Each of the 16 films that contain tantalum below is given with its work function and density of states near the Fermi level. These were calculated with r2SCAN in VASP. The geometries come from an earlier relaxation with PBEsol.

```
crystal,crystal structure,film,work function (eV),DOS within 0.2 eV of the Fermi level (states/eV per atom)
TaNb2CN2(010),Imm2,4.4 Å,3.09,0.32
ZrTaC2(110),P4/mmm,9.1 Å,3.41,0.20
TiTa2C3(001),I4/mmm,13.2 Å,3.46,0.31
TaNbN(11-20),P3m1,7.7 Å,3.62,0.55
TaVC(11-20),P3m1,4.5 Å,3.68,0.84
ZrTa2N3(10-10),–,"8 Å, Zr at the surface",3.71,0.38
TaNbC2(11-20),P-6m2,6.1 Å,3.79,0.40
TaVC2(110),P4/mmm,10.8 Å,3.81,0.51
ZrTaN2(010),C2/m,4.6 Å,3.89,0.64
TaNb2N3(010),Cm,4.4 Å,4.00,0.79
Ta5NbC6(100),C2/m,4.7 Å,4.11,0.61
TaMoN(100),P4/nmm,4.6 Å,4.12,0.62
Ta3Si2Ge4(001),C222,13.3 Å,4.35,0.62
Ta3SiGe5(001),C2,13.4 Å,4.40,0.60
Ta2SeC(010),Imm2,4.8 Å,4.60,0.67
TaAlCo2(110),P4/mmm,9.8 Å,4.63,0.87
```

Where the work function is larger, the density of states near the Fermi level is mostly higher as well. Compare Ta3SiGe5(001) and TaVC(11-20). The work function is larger for Ta3SiGe5(001) (4.40 eV) than for TaVC(11-20) (3.68 eV). The density of states near the Fermi level is lower for Ta3SiGe5(001) (0.60 states/eV per atom) than for TaVC(11-20) (0.84 states/eV per atom).

The density of states near the Fermi level is highest for TaAlCo2(110) (0.87 states/eV per atom) and lowest for ZrTaC2(110) (0.20 states/eV per atom). The 3 crystals that contain zirconium have a mean density of states near the Fermi level of 0.41 states/eV per atom. The rest average 0.59 states/eV per atom.